Calculated outward shift of the neighbours and maximum shift of a host atom for point defects in crystals that contain boron

The outward shift of the neighbours and maximum shift of a host atom below were calculated for 11 point defects in crystals that contain boron with r2SCAN, using GPAW 26.7.0.

| crystal | crystal structure | defect | mean outward shift of neighbours (Å) | max. shift of a host atom (Å) |
|---|---|---|---|---|
| B3AsP2 | Pmm2 | As-on-B antisite (site 3 of 4), cell of 24 atoms | 0.314 | 0.4 |
| GaB5As6 | Pmm2 | Ga-on-As antisite (site 3 of 4), cell of 24 atoms | 0.068 | 0.1 |
| B | R-3m | B vacancy (7-fold site), cell of 47 atoms | 0.040 | 0.2 |
| YSc3B8 | P6/mmm | Sc vacancy, cell of 23 atoms | 0.017 | 0.0 |
| TiB2 | P6/mmm | Ti vacancy, cell of 23 atoms | -0.002 | 0.0 |
| ZrB2 | P6/mmm | Zr vacancy, cell of 23 atoms | -0.003 | 0.0 |
| HfB2 | P6/mmm | Hf vacancy, cell of 23 atoms | -0.006 | 0.0 |
| SrB6 | Pm-3m | Sr vacancy, cell of 55 atoms | -0.012 | 0.0 |
| AlBN2 | R3m | N vacancy (site 1 of 4), cell of 31 atoms | -0.035 | 0.1 |
| B6P | R-3m | B-on-P antisite, cell of 28 atoms | -0.077 | 0.1 |
| B2PN | P-4m2 | P vacancy, cell of 31 atoms | -0.262 | 0.4 |

Of all entries, the As-on-B antisite in B3AsP2 has the largest outward shift of the neighbours (0.314 Å) and the P vacancy in B2PN the smallest outward shift of the neighbours (-0.262 Å). Across these crystals, maximum shift of a host atom and outward shift of the neighbours do not follow each other in any clear way.